We calculated longitudinal speed of sound and shear modulus for 14 crystals of three elements with MACE-MPA-0 in MACE 0.3.16, and the results are collected in the table below.

| crystal | longitudinal speed of sound (km/s) | shear modulus (GPa) |
|---|---|---|
| ScAlO3 (C2/m) | 8.8 | 80.97 |
| CaGeO3 (cubic perovskite) | 7.9 | 116.33 |
| FeMoB2 (Pmc2_1) | 7.4 | 131.90 |
| CoNiB (Ima2) | 6.9 | 108.04 |
| AlCo2Rh (R-3m) | 5.9 | 85.27 |
| Co4NiCu (Cm) | 5.7 | 85.62 |
| Co2RhIr (R-3m) | 5.7 | 137.47 |
| LiCrRu2 (Heusler) | 5.4 | 68.59 |
| TiTaMo2 (P2/m) | 5.3 | 68.03 |
| GdCoNi4 (Cmmm) | 5.2 | 67.86 |
| V12Ga3Si (Fm-3) | 5.1 | 37.63 |
| Sr3Cd2O5 (Immm) | 4.8 | 37.20 |
| Na2SnO3 (Cmcm) | 4.7 | 24.02 |
| ZnPbTe2 (R-3m) | 2.8 | 10.49 |

The highest longitudinal speed of sound in the table belongs to ScAlO3, at 8.8 km/s, and the lowest to ZnPbTe2, at 2.8 km/s. In most cases a higher shear modulus goes along with a higher longitudinal speed of sound. Co2RhIr and ScAlO3 are a case where it does not hold. Co2RhIr has 137.47 GPa for shear modulus and ScAlO3 has 80.97 GPa, yet the longitudinal speed of sound of Co2RhIr is lower, at 5.7 km/s against 8.8 km/s.